Crystals that contain aluminium: mean nearest-neighbour distance, effective hole mass and band gap

Listed below are 8 crystals that contain aluminium together with their mean nearest-neighbour distance, effective hole mass and band gap. The values come from rev-vdW-DF2 calculations performed in VASP 6.6.1.

| crystal | structure | mean nearest-neighbour distance (Å) | hole mass (mₑ) | band gap (eV) |
|---|---|---|---|---|
| AlInTeSe | P3m1 | 2.6632 | 0.325 | 0.34 |
| AlB5As6 | Pm | 2.1081 | 0.275 | 0.55 |
| AlGa4InN6 | P3m1 | 1.9573 | 0.569 | 0.86 |
| AlGa2N3 | Cmcm | 1.9009 | 0.427 | 1.80 |
| Al2Ge4O11 | P-1 | 1.7524 | 3.216 | 2.06 |
| YAlBN3 | Cmcm | 1.7156 | 0.894 | 0.64 |
| AlBN2 | P-3m1 | 1.6596 | 3.106 | 1.99 |
| AlB4P2N3 | Cm | 1.5756 | 0.505 | 0.66 |

Among the crystals listed, Al2Ge4O11 has the largest band gap, at 2.06 eV, while AlInTeSe has the smallest, at 0.34 eV. There is a general tendency for the effective hole mass to increase along with the band gap, with some departures from it. AlGa2N3 and YAlBN3 run counter to this tendency. AlGa2N3 has the larger band gap of the two, 1.80 eV against 0.64 eV, but a smaller effective hole mass, 0.427 mₑ against 0.894 mₑ.